For 11 crystals that contain nickel, I calculated the net spin moments per atom with PBE in Quantum ESPRESSO 7.5, and the results are in the table below. Keep in mind that the mean atomic mass comes from the formula, not from the calculations.

| crystal | mean atomic mass (u) | net moment per atom (μB) |
|---|---|---|
| KNaNiF4 (I4mm) | 28.1 | 0.0 |
| AlNi6Ge (P4/mmm) | 56.5 | 0.1 |
| K2CoNiO4 (P-3m1) | 32.5 | 0.1 |
| Li2NbNi3O8 (P6_3mc) | 29.3 | 0.2 |
| LiNiO2 (R-3m) | 24.4 | 0.2 |
| Ni3Pt (C2/c) | 92.8 | 0.6 |
| Ni9PtRu2 (P4/mmm) | 77.1 | 0.7 |
| FeNiAu2 (P4/mmm) | 127.1 | 0.9 |
| FeNi3 (Pmmn) | 58.0 | 1.2 |
| Mn2Ni3Pd3 (P-4m2) | 75.7 | 1.3 |
| FeCoNiPt (R3m) | 92.1 | 1.4 |

Of all the crystals here, FeCoNiPt has the largest net spin moment per atom (1.4 μB) and KNaNiF4 the smallest (0.0 μB). Crystals with a higher mean atomic mass mostly have a larger net spin moment per atom as well, though not in every case. Compare Ni3Pt with FeNi3. The mean atomic mass of Ni3Pt is higher (92.8 u against 58.0 u), and still its net spin moment per atom of 0.6 μB is smaller than that of FeNi3, which is 1.2 μB. AlNi6Ge and Li2NbNi3O8 are another exception: AlNi6Ge has the higher mean atomic mass (56.5 u against 29.3 u), yet its net spin moment per atom is smaller than that of Li2NbNi3O8 (0.1 μB against 0.2 μB). Although Ni3Pt and FeCoNiPt are nearly matched in mean atomic mass (92.8 u and 92.1 u), their net spin moment per atom is quite different, 0.6 μB for Ni3Pt and 1.4 μB for FeCoNiPt. On average, the net spin moment per atom is 1.2 μB for the 3 crystals that contain iron and 0.4 μB for the others.